We report calculated longitudinal speed of sound, bulk modulus and elastic constant C11 for 11 crystals that contain antimony. Calculations used PET-OMat-S in UPET.

\begin{tabular}{lrrr}
\hline
crystal & longitudinal speed of sound (km/s) & bulk modulus (GPa) & C11 (GPa) \\
\hline
Al2GaSbAs2 (P3m1) & 4.844 & 55.63 & 102.7 \\
FeSbO3 (R3m) & 4.397 & 75.49 & 171.9 \\
AlGa4Sb3P2 (R3m) & 4.530 & 52.87 & 97.7 \\
AlIn4Sb5 (R3m) & 3.544 & 41.01 & 68.8 \\
FeHgSb2 (P-3m1) & 2.861 & 44.42 & 82.9 \\
AlInSbN (P3m1) & 4.156 & 64.44 & 86.6 \\
CuAuBiSb (P3m1) & 3.006 & 74.00 & 94.7 \\
ThSb2 (P4/nmm) & 3.536 & 72.31 & 116.7 \\
InSb (wurtzite) & 3.494 & 40.00 & 67.1 \\
AlGa2In2Sb5 (I-4m2) & 3.729 & 41.40 & 74.8 \\
In2SbP (P-4m2) & 3.907 & 45.60 & 84.3 \\
\hline
\end{tabular}

The highest bulk modulus is found for FeSbO3, the lowest bulk modulus for InSb. A higher elastic constant C11 is mostly accompanied by a higher bulk modulus. For Al2GaSbAs2 and CuAuBiSb the trend does not hold: Al2GaSbAs2 has the higher elastic constant C11 (102.7 GPa, 94.7 GPa for CuAuBiSb), and its bulk modulus of 55.63 GPa is lower than the 74.00 GPa of CuAuBiSb. A second exception is AlGa4Sb3P2 against AlInSbN: the elastic constant C11 of AlGa4Sb3P2 is higher (97.7 GPa against 86.6 GPa), yet its bulk modulus is lower (52.87 GPa against 64.44 GPa). For the subset of 5 crystals that contain indium, the mean bulk modulus is 46.49 GPa. For the remaining crystals it is 62.45 GPa.